# Films with (11-20) faces: ionisation energy, electron affinity and band gap

Here are 10 films with (11-20) faces. The ionisation energy, electron affinity and band gap in each row come from r2SCAN+D4 calculations run in VASP. Before these calculations, the structures had been relaxed with PBE.

| crystal | crystal structure | film | ionisation energy (eV) | electron affinity (eV) | band gap (eV) |
|---|---|---|---|---|---|
| LiCl(11-20) | wurtzite | 9.8 Å | 7.923 | 1.28 | 6.643 |
| LiGaSe2(11-20) | – | 8 Å, Se at the surface | 6.044 | 4.32 | 1.719 |
| HgCdSe2(11-20) | P3m1 | 6.6 Å | 5.951 | 4.32 | 1.632 |
| MgCd2Te3(11-20) | P3m1 | 9.3 Å | 5.771 | 3.65 | 2.124 |
| Mg3ZnO4(11-20) | P3m1 | 8.2 Å | 5.676 | 2.90 | 2.772 |
| GaInAsP(11-20) | P3m1 | 6.2 Å | 5.617 | 4.31 | 1.312 |
| GaInSb2(11-20) | P3m1 | 6.8 Å | 5.113 | 4.37 | 0.741 |
| Ga2InSb2As(11-20) | P3m1 | 6.6 Å | 4.987 | 4.46 | 0.529 |
| Ga3Sb2As(11-20) | P3m1 | 6.4 Å | 4.948 | 4.55 | 0.400 |
| Si3C(11-20) | P3m1 | 3.4 Å | 4.748 | 4.48 | 0.271 |

Crystals with a larger band gap mostly have a higher ionisation energy too. Mg3ZnO4(11-20) and LiGaSe2(11-20) go against this. Mg3ZnO4(11-20) has the larger band gap, 2.772 eV to 1.719 eV, while its ionisation energy of 5.676 eV is lower than the 6.044 eV of LiGaSe2(11-20). The ionisation energy ranges from 4.748 eV for Si3C(11-20) up to 7.923 eV for LiCl(11-20).